For 9 films that contain gallium we have calculated the ionisation energy and minimum direct gap with PBE, using Quantum ESPRESSO 7.5, and the results are collected in the following table.

\begin{tabular}{lrrrr}
\hline
crystal & crystal structure & film & ionisation energy (eV) & minimum direct gap (eV) \\
\hline
Ga3Sb2P(100) & I-4m2 & 8.5 Å & 4.546 & 0.347 \\
GaIn2AsP2(010) & Imm2 & 6.2 Å & 4.996 & 0.845 \\
Ga3As2N(100) & Imm2 & 5.7 Å & 5.140 & 1.009 \\
Ga2In3Sb2As3(11-20) & R3m & 4.4 Å & 5.044 & 1.508 \\
Ga6AsP5(100) & C2 & 5.9 Å & 5.281 & 0.412 \\
Al2Ga2SbAs3(11-20) & R3m & 4.2 Å & 5.301 & 1.731 \\
GaCuSe2(110) & I-42d & 6.0 Å & 5.305 & 1.042 \\
LiGaO2(110) & P4/mmm & 4.2 Å & 5.825 & 1.590 \\
Ga5InAs6(010) & Cm & 6.2 Å & 5.040 & 0.747 \\
\hline
\end{tabular}

The ionisation energy ranges from 4.546 eV for Ga3Sb2P(100) up to 5.825 eV for LiGaO2(110). The table suggests that the ionisation energy generally follows the minimum direct gap: crystals whose minimum direct gap is larger mostly have an ionisation energy that is higher too. GaIn2AsP2(010) is one case that doesn't fit. Its minimum direct gap of 0.845 eV is larger than the 0.412 eV of Ga6AsP5(100). Its ionisation energy of 4.996 eV is lower than the 5.281 eV of Ga6AsP5(100). Averaging over the 3 crystals that contain phosphorus, we obtain an ionisation energy of 4.941 eV, whereas the rest of the table gives 5.276 eV.